For 8 elemental crystals, density and mean nearest-neighbour distance were computed at the PBE+D3(BJ) level using the unnamed plane-wave code and are summarized in the table.

| crystal | density (g/cm³) | mean nearest-neighbour distance (Å) |
|---|---|---|
| Ca (fcc) | 1.7 | 3.84 |
| P (Cmce) | 2.9 | 2.23 |
| Se (P3_121) | 5.4 | 2.44 |
| As (Pm-3m) | 6.4 | 2.69 |
| Te (C2/m) | 6.8 | 3.13 |
| Te (Pm-3m) | 6.8 | 3.15 |
| Te (Cmmm) | 6.8 | 3.15 |
| Bi (Fmmm) | 10.6 | 3.09 |

Mean nearest-neighbour distance varies independently of density across the listed crystals, as far as the table shows. Among the listed crystals, mean nearest-neighbour distance is largest for Ca (3.84 Å) and smallest for P (2.23 Å).